# Calculated density, density of states near the Fermi level and volume per atom of crystals of space group P4/mmm

We report calculated density, density of states near the Fermi level and volume per atom for 16 crystals of space group P4/mmm. Calculations used PBEsol in Quantum ESPRESSO. The mean atomic mass column is obtained from composition alone, not from the calculations.

```
crystal,mean atomic mass (u),density (g/cm³),DOS within 0.2 eV of the Fermi level (states/eV per atom),volume per atom (Å³)
Ag2RhRu,104.93,11.461,1.7,15.202
NbAlRu6,90.79,10.837,1.3,13.912
Ti2AlCo,45.41,5.375,1.2,14.028
BaSrRh2O6,52.68,7.048,1.1,12.411
La6ZnGeC2,99.55,6.253,1.0,26.434
ZrMoSiGe,71.97,7.476,0.7,15.987
TaNbS2F4,51.75,4.485,0.4,19.160
NbAl2Ru3,75.01,8.891,0.4,14.009
K2ZrWS6,54.56,3.969,0.4,22.831
VZn2Al,52.17,6.414,0.3,13.507
CsGaRu2O6,50.08,6.444,0.3,12.904
ScTiN2,30.21,4.961,0.3,10.112
HfMoSi4,64.46,7.407,0.3,14.451
ReTcO6,47.40,6.024,0.3,13.097
CdPbS2,95.93,7.009,0.1,22.728
WMoSi4,65.36,8.161,0.1,13.299
```

A higher density is mostly accompanied by a higher mean atomic mass. Compared with La6ZnGeC2, HfMoSi4 has a higher density (7.407 g/cm³ against 6.253 g/cm³), while its mean atomic mass is lower (64.46 u against 99.55 u).

Despite heavier atoms, La6ZnGeC2 falls below HfMoSi4 in density. This follows from the larger volume per atom, 26.434 Å³ against 14.451 Å³, as density is the ratio of mean atomic mass to volume per atom. Another exception concerns CsGaRu2O6 and K2ZrWS6. Although CsGaRu2O6 has the higher density of the two (6.444 g/cm³ against 3.969 g/cm³), the mean atomic mass of CsGaRu2O6 is lower (50.08 u against 54.56 u). Although its atoms are heavier, K2ZrWS6 is less dense than CsGaRu2O6 because each atom takes up more room (22.831 Å³ against 12.904 Å³). Density being the mean atomic mass over the volume per atom, the volume difference outweighs the mass difference.